For 8 crystals of space group C2 that contain germanium, the following table gives the band gaps as calculated with r2SCAN+rVV10 in VASP. The crystal structures had been relaxed beforehand with PBE. We did not calculate the mean atomic mass. It is simply worked out from the chemical formula. These results do not show whether each crystal can be made. Some of them exist only on paper so far.

```
crystal	mean atomic mass (u)	band gap (eV)
Ta3Si4Ge2	89	0.00
K2Hg3Ge2S8	72	1.85
SiGeSn2S8	50	2.01
SiGe2SnS8	46	1.95
GeSnO4	43	2.98
SiGe3S8	42	1.87
TiGe2O6	32	4.57
Ti2GeO6	29	4.17
```

A higher mean atomic mass mostly goes with a smaller band gap in this table, although the trend is not strict. SiGeSn2S8 goes against this: its mean atomic mass is higher than that of SiGe3S8 (50 u against 42 u), yet its band gap is larger (2.01 eV against 1.87 eV). Of all the crystals in the table, TiGe2O6 has the largest band gap at 4.57 eV, while Ta3Si4Ge2 has the smallest band gap at 0.00 eV. If we split the table, the 3 crystals that contain oxygen come to a mean band gap of 3.91 eV, against 1.54 eV for all others.